I've put the Fermi velocity and density of states near the Fermi level of 7 crystals of two elements into the table below. The figures come from HSE03 calculations run in VASP 6.6.1. Bear in mind that the structures were relaxed with a different method, r2SCAN, before these runs. The mean atomic mass isn't a calculated result, of course: it follows directly from the formula.

```
crystal  structure  mean atomic mass (u)  mean Fermi velocity (×10⁵ m/s)  DOS within 0.2 eV of the Fermi level (states/eV per atom)
InTe     rock salt                   121                          10.070                                                      0.457
PdTe     NiAs type                   117                           6.824                                                      0.421
NbSi2       I4/mmm                    50                           8.141                                                      0.257
AlNi     CsCl type                    43                           9.887                                                      0.308
AlNi          R-3m                    43                           9.114                                                      0.270
BP       NiAs type                    21                          12.097                                                      0.212
BP         WC type                    21                          17.200                                                      0.260
```

There is a general tendency for the density of states near the Fermi level to be higher where the mean atomic mass is higher. NbSi2 goes against this: its mean atomic mass is higher than that of AlNi (CsCl type) (50 u against 43 u), yet its density of states near the Fermi level is lower (0.257 states/eV per atom against 0.308 states/eV per atom). Of all the crystals here, InTe has the highest density of states near the Fermi level (0.457 states/eV per atom) and BP (NiAs type) the lowest (0.212 states/eV per atom).